Calculated densities of states near the Fermi level of crystals that contain silver

This section reports densities of states near the Fermi level of 9 crystals that contain silver, computed with PBE in VASP 6.6.1. All calculations used geometries relaxed beforehand with PBEsol. The column of mean atomic mass is included for reference and is determined by composition alone.

| crystal | structure | DOS within 0.2 eV of the Fermi level (states/eV per atom) | mean atomic mass (u) |
|---|---|---|---|
| LaAg2 | P6/mmm | 0.901 | 118.22 |
| CdAg3 | P6_3/mmc | 0.224 | 109.00 |
| AgPbB | P6_3/mmc | 0.215 | 108.63 |
| CuAg2Sn | Pmn2_1 | 0.269 | 99.50 |
| Al2Cu3Ag3 | R-3m | 0.271 | 71.03 |
| AlAg | C2/m | 0.227 | 67.43 |
| AgGeB | P6_3/mmc | 0.154 | 63.77 |
| Li2ScAg2 | C2/m | 0.457 | 54.92 |
| TiAl2Ag | P4/mmm | 0.547 | 52.43 |

At the upper end of the density of states near the Fermi level range is LaAg2 with 0.901 states/eV per atom. At the lower end is AgGeB with 0.154 states/eV per atom. The density of states near the Fermi level and the mean atomic mass show no consistent trend with respect to each other here. A similar density of states near the Fermi level does not imply a similar mean atomic mass: CdAg3 and AlAg have densities of states near the Fermi level of 0.224 states/eV per atom and 0.227 states/eV per atom, but mean atomic masses of 109.00 u and 67.43 u.